Degree of spin polarisation near the Fermi level, net spin moment per atom and density of states near the Fermi level of crystals that contain vanadium, computed values

The degree of spin polarisation near the Fermi level, net spin moment per atom and density of states near the Fermi level of the 18 crystals that contain vanadium in the following table are calculated values, obtained with PBE as implemented in GPAW. The calculations start from structures that had already been relaxed with PBEsol. The mean atomic mass listed in the table is not a result of the calculations but follows directly from the chemical formula.

```
crystal   structure  degree of spin polarisation (%)  net moment per atom (μB)  mean atomic mass (u)  DOS within 0.2 eV of the Fermi level (states/eV per atom)
VCo2N3        P-3m1                             31.0                      0.16                  35.1                                                      0.726
KVCuN2        P-4m2                             51.5                      0.17                  36.3                                                      0.367
VSbO4         I-4m2                             70.5                      0.31                  39.4                                                      0.328
ZrHfVO6        P3m1                            100.0                      0.11                  46.3                                                      0.306
HfVO4          R-3m                            100.0                      0.17                  48.9                                                      0.485
ScVZn2       P4/mmm                             17.1                      0.39                  56.7                                                      0.809
V3PtSi4          Pm                              8.1                      0.12                  57.5                                                      0.851
ScV3As5       P-62m                             39.2                      0.30                  63.6                                                      0.804
VSe       NiAs type                             46.6                      1.04                  65.0                                                      0.843
V2Ga3As3        R32                             31.0                      0.20                  67.0                                                      0.606
VPb2SbO6       Pmm2                             64.6                      0.07                  68.3                                                      0.231
Y2V2AlSb       Amm2                              4.5                      0.58                  71.4                                                      0.956
NbVSe4         Cmmm                             17.8                      0.11                  76.6                                                      0.722
ZrVIrSi2      I-4m2                             43.9                      0.44                  78.1                                                      0.617
VBiSe4         Cmmm                             38.7                      0.12                  96.0                                                      0.731
VTl2CS        P-6m2                             67.2                      0.17                 100.8                                                      0.562
HfV         WC type                             48.7                      0.55                 114.7                                                      1.385
VBiTe4         C2/m                             42.1                      0.22                 128.4                                                      0.831
```

In general, a higher density of states near the Fermi level goes along with a lower degree of spin polarisation near the Fermi level in this set. The tendency does not hold for every pair. HfV has the higher density of states near the Fermi level (1.385 states/eV per atom against 0.722 states/eV per atom for NbVSe4), yet its degree of spin polarisation near the Fermi level of 48.7 % is higher than that of NbVSe4, at 17.8 %. For the 4 crystals that contain oxygen, the mean degree of spin polarisation near the Fermi level comes to 83.8 %, and for the others to 34.8 %.